## The work function, surface energy, maximum atomic spin moment and density of states near the Fermi level of films that contain cobalt

The table below collects the work function, surface energy, maximum atomic spin moment and density of states near the Fermi level of 17 films that contain cobalt, all of them calculated with PBE in Quantum ESPRESSO 7.5.

| crystal | crystal structure | film | work function (eV) | surface energy (J/m²) | max. spin moment of an atom (μB) | DOS within 0.2 eV of the Fermi level (states/eV per atom) |
|---|---|---|---|---|---|---|
| FeCo2Se4(001) | C2/m | 5.4 Å | 5.054 | 0.64 | 2.1 | 1.10 |
| MnCoNiPd(110) | Pmm2 | 8.6 Å | 4.690 | 1.62 | 3.7 | 0.94 |
| MnCoB2(100) | Pmn2_1 | 6.0 Å | 4.881 | 2.94 | 2.7 | 0.50 |
| Fe2CoNi(100) | I4/mmm | 7.3 Å | 4.646 | 2.38 | 3.0 | 1.20 |
| Ta2CoMo(110) | Heusler | 6.7 Å | 4.601 | 2.55 | 1.1 | 1.00 |
| TiCo2Sn(110) | Heusler | 4.3 Å | 4.111 | 1.51 | 0.1 | 0.97 |
| ZrCoH3(100) | Cmcm | 5.3 Å | 3.628 | 1.83 | 0.9 | 0.45 |
| FeCoPd(100) | I4mm | 7.2 Å | 4.227 | 1.88 | 3.0 | 0.87 |
| CoNiF4(010) | Cmmm | 10.0 Å | 5.922 | 0.46 | 2.7 | 0.60 |
| CoRh(11-20) | WC type | 6.6 Å | 4.398 | 2.33 | 2.1 | 1.29 |
| Co2Cu(110) | I4/mmm | 7.2 Å | 4.684 | 2.07 | 1.9 | 0.99 |
| CoPd(11-20) | R-3m | 5.4 Å | 4.515 | 1.68 | 2.1 | 1.28 |
| MnCoPd2(110) | Pmmm | 4.4 Å | 4.747 | 1.46 | 4.0 | 1.08 |
| Co3NiCu2(100) | C2/m | 8.3 Å | 4.983 | 1.78 | 1.8 | 1.32 |
| CoAuSe4(010) | P2_1/c | 12.0 Å | 5.058 | 0.30 | 0.9 | 0.57 |
| Al4Co(10-11) | R-3m | 4.9 Å | 4.191 | 1.11 | 1.0 | 0.52 |
| FeCo(010) | Cmmm | 8.1 Å | 4.887 | 2.27 | 2.9 | 0.87 |

The maximum atomic spin moment and the density of states near the Fermi level of these crystals do not appear to be related in any clear way.